For 7 crystals of space group P-4m2 I calculated the mean nearest-neighbour distance, density and formation energy with PBE, using VASP 6.6.1, and collected the results in the table below.

```json
[
  {"crystal": "ZrHf2GeO8", "mean nearest-neighbour distance (Å)": 2.01, "density (g/cm³)": 8.041, "formation energy (eV/atom)": -2.885},
  {"crystal": "TiGeO4", "mean nearest-neighbour distance (Å)": 1.86, "density (g/cm³)": 4.973, "formation energy (eV/atom)": -2.165},
  {"crystal": "Rb2Cd2I3Cl3", "mean nearest-neighbour distance (Å)": 3.00, "density (g/cm³)": 3.998, "formation energy (eV/atom)": -1.199},
  {"crystal": "Zr2AlAsTe2", "mean nearest-neighbour distance (Å)": 2.85, "density (g/cm³)": 6.513, "formation energy (eV/atom)": -0.842},
  {"crystal": "La3YAl8", "mean nearest-neighbour distance (Å)": 2.99, "density (g/cm³)": 4.543, "formation energy (eV/atom)": -0.502},
  {"crystal": "TiTaC2", "mean nearest-neighbour distance (Å)": 2.07, "density (g/cm³)": 7.670, "formation energy (eV/atom)": -0.215},
  {"crystal": "ZrGe2Sn", "mean nearest-neighbour distance (Å)": 2.69, "density (g/cm³)": 4.909, "formation energy (eV/atom)": 0.239}
]
```

If you sort by density, ZrHf2GeO8 comes out on top with 8.041 g/cm³ and Rb2Cd2I3Cl3 at the bottom with 3.998 g/cm³. As a rough rule, crystals with a larger mean nearest-neighbour distance here tend to have a lower density, though not in every case. TiTaC2 and TiGeO4 go against the trend. The mean nearest-neighbour distance is larger for TiTaC2 (2.07 Å versus 1.86 Å), but the density of TiTaC2 (7.670 g/cm³) is higher than that of TiGeO4 (4.973 g/cm³). One thing to watch: PBE tends to give slightly larger volumes than measured, and therefore slightly lower densities. Bear in mind that some of these crystals exist only on paper, and calculations of this kind cannot tell whether all of them can be made.